**Computed minimum direct gaps of crystals that contain aluminium**

For 8 crystals that contain aluminium I ran G0W0@PBE calculations in VASP 6.6.1. The table gives the resulting minimum direct gaps. Before computing the values, I relaxed the structures with r2SCAN+D3(BJ). The mean atomic mass column comes straight from the formula.

\begin{tabular}{lrr}
\hline
crystal & mean atomic mass (u) & minimum direct gap (eV) \\
\hline
Al4PN3 (P-6m2) & 22.6 & 2.6 \\
Al2SeS (P-3m1) & 41.2 & 3.3 \\
AlSe (C2/m) & 53.0 & 3.2 \\
AlB5N6 (P-62m) & 13.8 & 5.4 \\
Al2TeSe (P3m1) & 65.1 & 2.3 \\
Al4Se3S (P3m1) & 47.1 & 3.3 \\
Al4TeSeS2 (P3m1) & 47.3 & 2.3 \\
Al2TeSe (P6\_3mc) & 65.1 & 2.3 \\
\hline
\end{tabular}

The mean atomic mass and the minimum direct gap tend to move in opposite directions here. One exception: Al4Se3S has a higher mean atomic mass than Al4PN3, 47.1 u against 22.6 u, but its minimum direct gap is larger, 3.3 eV against 2.6 eV. The 3 crystals that contain tellurium have a mean minimum direct gap of 2.3 eV. The others average 3.6 eV.